### Crystals that contain lithium: density, volume per atom and band gap

I ran PBEsol+D3(BJ) calculations in GPAW for 8 crystals that contain lithium, and the table collects their density, volume per atom and band gap. The mean atomic mass needs no calculation and follows directly from each formula.

| crystal | structure | density (g/cm³) | volume per atom (Å³) | band gap (eV) | mean atomic mass (u) |
|---|---|---|---|---|---|
| Li2O | antifluorite | 2.078 | 7.957 | 4.86 | 10 |
| LiH | rock salt | 0.882 | 7.482 | 2.67 | 4 |
| LiGaO2 | Cmmm | 3.962 | 11.384 | 2.66 | 27 |
| Li2AuSn | F-43m | 8.591 | 15.925 | 0.00 | 82 |
| Li2GaAu | F-43m | 8.354 | 13.943 | 0.00 | 70 |
| LiAl3 | Cu3Au type | 2.361 | 15.454 | 0.00 | 22 |
| LiGa | Fd-3m | 4.531 | 14.049 | 0.00 | 38 |
| SrLiO2 | P4/mmm | 4.108 | 12.789 | 0.00 | 32 |

Sorting by volume per atom puts the crystals roughly, but not exactly, in order of falling band gap. Li2O does not fit the trend. Compared with LiH, its volume per atom is larger (7.957 Å³ against 7.482 Å³), while its band gap is larger (4.86 eV against 2.67 eV).